The net spin moment per atom, degree of spin polarisation near the Fermi level and density of states near the Fermi level of crystals that contain cobalt

The table covers 10 crystals that contain cobalt. Its columns give the net spin moment per atom, degree of spin polarisation near the Fermi level and density of states near the Fermi level, as calculated with PBE in GPAW. All structures were first relaxed with PBEsol. The values were then calculated on these structures. The mean atomic mass is not a calculated result. It follows from the chemical formula.

<table>
<tr><th>crystal</th><th>structure</th><th>net moment per atom (μB)</th><th>mean atomic mass (u)</th><th>degree of spin polarisation (%)</th><th>DOS within 0.2 eV of the Fermi level (states/eV per atom)</th></tr>
<tr><td>CoCuAg2</td><td>P4mm</td><td>0.411</td><td>84.6</td><td>69.5</td><td>0.8</td></tr>
<tr><td>FeCoAuPd</td><td>Pmmm</td><td>1.278</td><td>104.5</td><td>63.9</td><td>0.8</td></tr>
<tr><td>Co3Ni3Pt2</td><td>P4mm</td><td>0.987</td><td>92.9</td><td>58.8</td><td>1.1</td></tr>
<tr><td>Co6NiRh</td><td>Pm</td><td>1.387</td><td>64.4</td><td>58.5</td><td>1.2</td></tr>
<tr><td>MnCoNi6</td><td>Pmm2</td><td>1.056</td><td>58.3</td><td>54.8</td><td>1.2</td></tr>
<tr><td>CoPdB</td><td>Ima2</td><td>0.265</td><td>58.7</td><td>44.8</td><td>0.9</td></tr>
<tr><td>Ga3Co2Ir</td><td>P4/mmm</td><td>0.101</td><td>86.5</td><td>30.4</td><td>0.4</td></tr>
<tr><td>Co3Rh3W2</td><td>Amm2</td><td>0.199</td><td>106.7</td><td>10.1</td><td>0.6</td></tr>
<tr><td>MnCoGe</td><td>P6_3/mmc</td><td>0.924</td><td>62.2</td><td>7.6</td><td>0.7</td></tr>
<tr><td>GaCo2Re</td><td>Heusler</td><td>0.841</td><td>93.4</td><td>5.7</td><td>1.0</td></tr>
</table>

Crystals with a higher density of states near the Fermi level mostly have a larger net spin moment per atom as well. CoPdB goes against this tendency when set beside MnCoGe. Its density of states near the Fermi level is higher (0.9 states/eV per atom against 0.7 states/eV per atom). Its net spin moment per atom is smaller (0.265 μB against 0.924 μB). Among these crystals, the net spin moment per atom is largest for Co6NiRh and smallest for Ga3Co2Ir. The values are 1.387 μB and 0.101 μB. The mean net spin moment per atom is 1.143 μB for the 3 crystals that contain nickel. It is 0.574 μB for the rest.